### Maximum gap near the Fermi level and maximum atomic spin moment of point defects in crystals that contain sulfur

The calculations used PBE in ABINIT and cover 7 point defects in crystals that contain sulfur. For each, the table gives the maximum gap near the Fermi level and maximum atomic spin moment.

| crystal | crystal structure | defect | max. gap near the Fermi level (eV) | max. spin moment of an atom (μB) |
|---|---|---|---|---|
| CsLiSO4 | P6_3 | S vacancy, cell of 27 atoms | 2.385 | 1.425 |
| CsHSO4 | P2_1/c | P-doped, cell of 28 atoms | 2.771 | 0.388 |
| Sr2SnS4 | Ama2 | Sr vacancy (6-fold site), cell of 27 atoms | 1.863 | 0.287 |
| S | P3_121 | Bi-doped, cell of 27 atoms | 0.880 | 0.277 |
| LiScS2 | R-3m | Sb-doped, cell of 28 atoms | 0.527 | 0.236 |
| BaSeS | Cc | As-doped, cell of 24 atoms | 0.293 | 0.230 |
| KBiS2 | R-3m | Bi vacancy, cell of 27 atoms | 1.729 | 0.134 |

P-doped CsHSO4 shows the largest maximum gap near the Fermi level, 2.771 eV. At the other end, As-doped BaSeS has the smallest maximum gap near the Fermi level, 0.293 eV. In most cases, the crystals with the larger maximum gap near the Fermi level also have the larger maximum atomic spin moment. The Bi vacancy in KBiS2 and Sb-doped LiScS2 run against this tendency. The Bi vacancy in KBiS2 has the larger maximum gap near the Fermi level of the two (1.729 eV against 0.527 eV), yet its maximum atomic spin moment is smaller (0.134 μB against 0.236 μB).